For 6 crystals of space group Pm-3 that contain molybdenum the formation energy, shear modulus, lattice parameter a and Debye temperature were computed with MACE-MPA-0, using MACE 0.3.16, and the results are listed below.

| crystal | formation energy (eV/atom) | shear modulus (GPa) | a (Å) | elastic Debye temperature (K) |
|---|---|---|---|---|
| CoCuMo6 | 0.08 | 91 | 4.92 | 416 |
| AlGaMo6 | −0.21 | 105 | 4.97 | 457 |
| CuPtMo6 | 0.01 | 82 | 4.98 | 364 |
| Mo6SiAs | −0.16 | 74 | 4.95 | 382 |
| CoPtMo6 | −0.02 | 78 | 4.96 | 355 |
| PtIrMo6 | −0.12 | 73 | 4.99 | 322 |

In most cases, a crystal whose shear modulus is higher also has a Debye temperature that is higher. CuPtMo6 and Mo6SiAs are a case where the trend breaks. Although CuPtMo6 has the higher shear modulus, at 82 GPa versus 74 GPa, its Debye temperature is lower, at 364 K versus 382 K. Looking at the shear modulus, the range runs from 73 GPa for PtIrMo6 up to 105 GPa for AlGaMo6. If you take only the 3 crystals that contain platinum, their mean shear modulus is 78 GPa. For the others it is 90 GPa.